Calculated band gaps across crystals that contain indium

Calculations with HSE06 in VASP 6.6.1 supplied the band gaps shown here for 10 crystals that contain indium. Structures used here were relaxed beforehand with rev-vdW-DF2. Values of mean atomic mass follow from the formula alone.

| crystal | structure | band gap (eV) | mean atomic mass (u) |
|---|---|---|---|
| GaInSe2 | P4/ncc | 0.00 | 86 |
| InBSb2 | Pmma | 0.00 | 92 |
| GaInTeSe | Cm | 0.75 | 98 |
| InGe2SbSe5 | P3m1 | 0.87 | 86 |
| In2Ge2O5 | P-3m1 | 1.05 | 51 |
| CaInH2N | P-6m2 | 1.54 | 34 |
| CrInBr3 | P2_1/c | 2.38 | 81 |
| InPb2PO6 | Pmm2 | 2.45 | 66 |
| AlIn2B3N6 | P-6 | 3.18 | 31 |
| InB2N3 | P6_3/mcm | 3.52 | 30 |

Averaged over the 3 crystals that contain nitrogen, the band gap is 2.75 eV. For the rest, it is 1.07 eV. Sorting by band gap shows a tendency: the larger the band gap, the lower the mean atomic mass, with some departures. CrInBr3 and In2Ge2O5 run against this tendency: CrInBr3 has the larger band gap of the two (2.38 eV against 1.05 eV), yet its mean atomic mass is higher (81 u against 51 u). Also against the trend: InPb2PO6 has a larger band gap than CaInH2N (2.45 eV vs. 1.54 eV) but a higher mean atomic mass (66 u vs. 34 u). Some of these crystals exist only on paper. Calculations of this kind cannot show whether all of them can be made.